Computed minimum direct gap, electron affinity and ionisation energy for films with (010) faces

The table below gives the minimum direct gap, electron affinity and ionisation energy of 8 films with (010) faces. All values were obtained from PBEsol calculations carried out in VASP 6.6.1. Structural relaxation had been performed separately, using r2SCAN, before the properties were calculated.

```
crystal          crystal structure    film  minimum direct gap (eV)  electron affinity (eV)  ionisation energy (eV)
Sc2InN3(010)                  Immm   9.2 Å                    1.307                     3.0                    4.10
AlBN2(010)                  Pmc2_1  20.1 Å                    2.257                     3.1                    5.31
B4PN3(010)                      Cm   6.8 Å                    1.703                     4.6                    5.69
Al6SbAs3P2(010)                 Cm  18.2 Å                    1.376                     3.9                    5.12
Pb5Se2S3(010)                 Immm   9.2 Å                    0.864                     3.7                    4.55
HfTiS4(010)                     Pc  18.6 Å                    0.784                     5.4                    6.00
Al2GaAs3(010)                 Imm2   6.1 Å                    0.697                     4.9                    5.22
CaCl2(010)                    Pnnm  16.2 Å                    5.289                     2.6                    7.79
```

A larger electron affinity is, on the whole, accompanied by a smaller minimum direct gap. This tendency is not without exceptions. B4PN3(010) has a larger electron affinity than Sc2InN3(010) (4.6 eV against 3.0 eV), yet its minimum direct gap is larger (1.703 eV against 1.307 eV). The largest minimum direct gap in the table is that of CaCl2(010) (5.289 eV), and the smallest is that of Al2GaAs3(010) (0.697 eV).